Listed here are the formation energy, density of states near the Fermi level and volume per atom of 12 crystals of space group P-62m. All values were obtained from r2SCAN calculations run in GPAW 26.7.0.

```
crystal      formation energy (eV/atom)  DOS within 0.2 eV of the Fermi level (states/eV per atom)  volume per atom (Å³)
Hf3Cu4Ge2                        -0.470                                                        0.3                15.473
Zr6NiGe2                         -0.616                                                        1.0                19.674
MnFeBi                            0.473                                                        0.6                18.668
MnFeAs                           -0.193                                                        0.4                13.207
Pd3Pt3Si2Ge                      -0.629                                                        0.2                14.875
Zr6FeTe2                         -0.552                                                        0.8                21.109
MnFeP                            -0.514                                                        0.3                11.628
HfReSi                           -0.835                                                        0.2                15.696
Y3TiO6                           -3.435                                                        0.4                17.052
HfAlNi                           -0.680                                                        0.4                15.463
MnFeSb                            0.154                                                        0.7                16.381
CaAgGe                           -0.441                                                        0.5                21.437
```

A larger volume per atom mostly goes together with a higher density of states near the Fermi level in this table. A counterexample is given by HfReSi and MnFeAs. Although HfReSi has the larger volume per atom (15.696 Å³ against 13.207 Å³), a lower density of states near the Fermi level is obtained for it (0.2 states/eV per atom against 0.4 states/eV per atom). A further exception is found for Pd3Pt3Si2Ge and MnFeP: Pd3Pt3Si2Ge has the larger volume per atom of the two (14.875 Å³ against 11.628 Å³), yet its density of states near the Fermi level is lower (0.2 states/eV per atom against 0.3 states/eV per atom). The largest volume per atom in the table is found for CaAgGe (21.437 Å³), and the smallest volume per atom for MnFeP (11.628 Å³). Averaged over the 4 crystals that contain manganese, the volume per atom comes to 14.971 Å³, while the other crystals give a mean of 17.597 Å³. A steady increase in volume per atom is seen when one element is replaced by the next one down its group: MnFeP 11.628 Å³, MnFeAs 13.207 Å³, MnFeSb 16.381 Å³, MnFeBi 18.668 Å³.